Computed volume per atom, formation energy and lattice parameter c for crystals of space group P4/mbm that contain molybdenum

The table lists the calculated volume per atom, formation energy and lattice parameter c of 7 crystals of space group P4/mbm that contain molybdenum. All values were obtained with PBE in VASP 6.6.1.

```
crystal     volume per atom (Å³)  formation energy (eV/atom)  c (Å)
CrMo2C2                    10.22                       0.197   2.94
Ni5Mo3B2                   11.21                      -0.056   2.69
Ga5Mo2                     16.28                      -0.097   2.73
NiRu4Mo3B2                 12.54                      -0.097   2.89
Mo3B2                      11.48                      -0.384   3.16
CrMo2B2                    10.59                      -0.456   3.12
MnMo2B2                    10.61                      -0.475   3.14
```

The largest lattice parameter c in the table is found for Mo3B2, at 3.16 Å, and the smallest for Ni5Mo3B2, at 2.69 Å. The formation energies and lattice parameters c in the table are broadly anticorrelated: crystals with a higher formation energy mostly show a smaller lattice parameter c. An exception to this trend is CrMo2C2: its formation energy is higher than that of Ga5Mo2 (0.197 eV/atom vs -0.097 eV/atom), yet its lattice parameter c is larger (2.94 Å vs 2.73 Å).